A table of formation energy, mean nearest-neighbour distance and Fermi velocity for crystals that contain molybdenum

For 6 crystals that contain molybdenum we list here the formation energy, mean nearest-neighbour distance and Fermi velocity, which were obtained from calculations with MS1, carried out in VASP 6.6.1. The column of mean atomic masses is derived from the formulae and does not depend on the calculations.

```
crystal           formation energy (eV/atom)  mean atomic mass (u)  mean nearest-neighbour distance (Å)  mean Fermi velocity (×10⁵ m/s)
Ti2AlMo (P4/mmm)                     -0.3455                  54.7                                2.735                             3.7
MoP (rock salt)                       0.1992                  63.5                                2.464                             4.0
MoP (NiAs type)                      -0.4998                  63.5                                2.454                             6.1
Ti2GaMo (P4/mmm)                     -0.4281                  65.4                                2.728                             3.7
CoMo (Pmma)                           0.0766                  77.4                                2.564                             4.2
IrMo (Pmma)                          -0.3428                 144.1                                2.701                             5.6
```

The Fermi velocity and the mean nearest-neighbour distance tend to run in opposite directions: where the Fermi velocity is higher, the mean nearest-neighbour distance is mostly smaller. Compare IrMo and MoP (rock salt). Although the Fermi velocity of IrMo is higher (5.6 ×10⁵ m/s against 4.0 ×10⁵ m/s), its mean nearest-neighbour distance (2.701 Å) is larger than the 2.464 Å of MoP (rock salt).